Calculated with PBEsol in Quantum ESPRESSO 7.5, the work function and net spin moment per atom of 10 films that contain cobalt are collected in the table below.

| crystal | crystal structure | film | work function (eV) | net moment per atom (μB) |
|---|---|---|---|---|
| AlCo(11-20) | R-3m | 8.0 Å | 4.2 | 0.36 |
| CaCo2P2(100) | I4/mmm | 5.7 Å | 4.1 | 0.00 |
| FeCo4(110) | I4/mmm | 6.9 Å | 4.7 | 1.93 |
| MnCo2Si(110) | – | 8 Å, Co at the surface | 4.9 | 1.11 |
| CoPt(001) | C2/m | 17.7 Å | 5.3 | 1.15 |
| CoCu3(110) | P4/mmm | 5.2 Å | 4.7 | 0.44 |
| MnCoAs(100) | P4/nmm | 3.6 Å | 4.6 | 1.48 |
| MnFeCo(100) | I4mm | 7.0 Å | 4.1 | 2.29 |
| SrCo2P2(101) | I4/mmm | 3.5 Å | 4.6 | 0.33 |
| Mn2CoO3(001) | Immm | 8.9 Å | 3.8 | 1.95 |

At the top of the work function range sits CoPt(001) with 5.3 eV. At the bottom is Mn2CoO3(001) with 3.8 eV. Across these crystals, net spin moment per atom shows no clear dependence on work function.